## Crystals that contain oxygen compared by density, elastic constant C44 and elastic constant C13

For 9 crystals that contain oxygen, the density, elastic constant C44 and elastic constant C13 below were computed with PBE using the unnamed code.

```
crystal,structure,density (g/cm³),C44 (GPa),C13 (GPa)
Al2SnPbO6,P4/mmm,7.3,5,106.49
GeSnO4,I4_1/a,6.5,23,103.22
YGaIn2O6,R3,6.3,55,90.35
ZnIn2SiO6,P-6m2,5.7,51,82.21
LuGaO3,R3c,8.3,58,73.56
Sc2SeO2,I4/mmm,4.4,3,37.11
GeO2,P3_121,4.0,33,23.93
RbLuSO,R3m,6.1,25,23.13
KBa4P3O,I4/mcm,4.3,17,17.72
```

Where the density is higher, the elastic constant C13 tends to be higher too. The trend fails for LuGaO3 against GeSnO4. With the higher density (8.3 g/cm³ against 6.5 g/cm³), LuGaO3 has the lower elastic constant C13 (73.56 GPa against 103.22 GPa). RbLuSO and Sc2SeO2 form one more exception, as RbLuSO has the higher density of the two (6.1 g/cm³ and 4.4 g/cm³) but a lower elastic constant C13 (23.13 GPa and 37.11 GPa). Of all entries, LuGaO3 has the highest density, at 8.3 g/cm³, while GeO2 has the lowest, at 4.0 g/cm³.